Below you'll find the maximum atomic spin moments of 16 crystals that contain oxygen. Everything was calculated in VASP at the r2SCAN level. The geometries come from an earlier relaxation with PBE+U. The mean atomic mass follows directly from the chemical formula, so no calculation was needed for it.

```
crystal      structure  mean atomic mass (u)  max. spin moment of an atom (μB)
Ca2LaMn3O7        Pmmm                 38.14                               4.0
Mn2Sb2O7         Fd-3m                 42.31                               4.6
LiNi2P2O8       P2_1/c                 24.17                               1.5
SrLaMn4O7         P2_1                 42.94                               4.3
V2CuAgO6          Cmcm                 36.93                               0.5
Nb2Zn2Ni2O9      P-3c1                 38.53                               1.7
Na4V5O12           P-3                 25.65                               1.7
Mn2CrO4             Cc                 32.27                               4.4
Na2V6O13          C2/m                 26.65                               1.3
Ca2CrMoO6       P4/mmm                 32.41                               2.7
K3LiVO4           C2/c                 26.57                               0.9
TiFe5O8           R-3m                 32.51                               3.9
V2Zn2Hg2O9       P-3c1                 51.85                               0.0
SrYFe4O7            C2                 39.38                               3.7
Na2Cr3SbO8        R-3m                 32.27                               2.9
Cs2CrCuO4       Cmc2_1                 55.67                               1.2
```

The largest maximum atomic spin moment in the table belongs to Mn2Sb2O7, at 4.6 μB, and the smallest to V2Zn2Hg2O9, at 0.0 μB. If you try to line up maximum atomic spin moment against mean atomic mass here, no pattern really shows up. The 4 crystals that contain manganese have a mean maximum atomic spin moment of 4.3 μB, the rest 1.8 μB.